## Table of effective hole mass and band gap for crystals that contain phosphorus

For 12 crystals that contain phosphorus, we calculated the effective hole mass and band gap with SCAN, running VASP. Here is what came out. The crystal structures were relaxed beforehand with r2SCAN. We did not calculate the mean atomic mass. It is simply worked out from the formula. These calculations don't settle whether each crystal can be made. A few of them exist only on paper so far.

| crystal | mean atomic mass (u) | hole mass (mₑ) | band gap (eV) |
|---|---|---|---|
| GaBAsP (R3m) | 47 | 0.22 | 0.9 |
| CrPO4 (Cmcm) | 24 | 2.23 | 2.1 |
| MgCdGe2P4 (I-4) | 51 | 0.27 | 1.7 |
| Zn2Ge2AsP3 (C2) | 55 | 0.20 | 1.3 |
| Al2Ga3In2BP8 (Pm) | 47 | 0.26 | 1.1 |
| Al5GaSbAs3P2 (Cm) | 51 | 0.30 | 1.2 |
| AlIn7P8 (P-42m) | 67 | 0.20 | 1.3 |
| AlGa2As2P (Cm) | 58 | 0.20 | 1.6 |
| AlGa2Sb2P (P3m1) | 73 | 0.11 | 0.4 |
| Al3Ga3SbAs3P2 (Cm) | 58 | 0.23 | 0.9 |
| AlGa3SbP3 (Pmm2) | 56 | 0.20 | 0.9 |
| Al4As3P (Pmm2) | 45 | 0.31 | 1.6 |

Of the crystals in the table, CrPO4 has the largest effective hole mass, at 2.23 mₑ, and AlGa2Sb2P the smallest, at 0.11 mₑ. Where the effective hole mass is larger, the mean atomic mass is usually lower. A case that breaks the pattern is Al3Ga3SbAs3P2 next to Zn2Ge2AsP3. Its effective hole mass is larger, 0.23 mₑ compared with 0.20 mₑ, and still its mean atomic mass is higher, 58 u compared with 55 u. GaBAsP and MgCdGe2P4 break the tendency too, since MgCdGe2P4 reaches the larger effective hole mass (0.27 mₑ against 0.22 mₑ) but ends up with the higher mean atomic mass (51 u against 47 u). For the 8 crystals that contain aluminium, the effective hole mass comes to 0.23 mₑ on average, against 0.73 mₑ for the remaining ones.